What follows is a table of work function and density of states near the Fermi level for 6 films that contain silver, computed with PBE+D3 in GPAW. Before these runs, all structures were relaxed with PBEsol.

| crystal | crystal structure | film | work function (eV) | DOS within 0.2 eV of the Fermi level (states/eV per atom) |
|---|---|---|---|---|
| In2AgAuO4(11-20) | P-6m2 | 8.2 Å | 4.50 | 0.092 |
| Al2CuAg(110) | P4mm | 7.9 Å | 4.32 | 0.382 |
| MgAg2(001) | – | 10 Å, Ag at the surface | 4.15 | 0.313 |
| Ag3Sn(100) | Pmmn | 11.9 Å | 4.44 | 0.281 |
| NaTl2Ag(001) | – | 8 Å, Ag at the surface | 3.80 | 0.700 |
| SrZn2Ag(110) | P4/mmm | 12.1 Å | 2.94 | 0.499 |

Crystals with a larger work function mostly have a lower density of states near the Fermi level, though not in every case. An exception shows up with Al2CuAg(110), whose work function of 4.32 eV is larger than that of MgAg2(001) (4.15 eV). Its density of states near the Fermi level, 0.382 states/eV per atom, is nonetheless higher than the 0.313 states/eV per atom of MgAg2(001). Of all entries, NaTl2Ag(001) shows the highest density of states near the Fermi level, 0.700 states/eV per atom, and In2AgAuO4(11-20) the lowest, 0.092 states/eV per atom.